**How crystals of the CsCl type compare in density, shear modulus and Poisson's ratio**

The table below lists the density, shear modulus and Poisson's ratio of 12 crystals of the CsCl type, all calculated with r2SCAN in GPAW.

<table>
<tr><th>crystal</th><th>density (g/cm³)</th><th>shear modulus (GPa)</th><th>Poisson's ratio</th></tr>
<tr><td>CsF</td><td>5.26</td><td>12</td><td>0.33</td></tr>
<tr><td>YIn</td><td>6.43</td><td>23</td><td>0.34</td></tr>
<tr><td>YAg</td><td>6.85</td><td>31</td><td>0.31</td></tr>
<tr><td>YCd</td><td>6.43</td><td>32</td><td>0.28</td></tr>
<tr><td>ScAg</td><td>6.36</td><td>36</td><td>0.32</td></tr>
<tr><td>ScCd</td><td>5.99</td><td>37</td><td>0.29</td></tr>
<tr><td>ScCu</td><td>5.29</td><td>43</td><td>0.30</td></tr>
<tr><td>ScRu</td><td>7.42</td><td>56</td><td>0.34</td></tr>
<tr><td>AlPd</td><td>7.75</td><td>58</td><td>0.35</td></tr>
<tr><td>MgRh</td><td>7.09</td><td>64</td><td>0.28</td></tr>
<tr><td>ZnIr</td><td>15.74</td><td>90</td><td>0.32</td></tr>
<tr><td>AlRh</td><td>8.07</td><td>101</td><td>0.29</td></tr>
</table>

- Crystals with a higher shear modulus mostly have a higher density as well.
- With a shear modulus of 43 GPa, ScCu outranks YAg at 31 GPa. Its density, however, comes out lower: 5.29 g/cm³ for ScCu against 6.85 g/cm³ for YAg.
- No crystal here has a density above that of ZnIr, 15.74 g/cm³, and none falls below that of CsF, 5.26 g/cm³.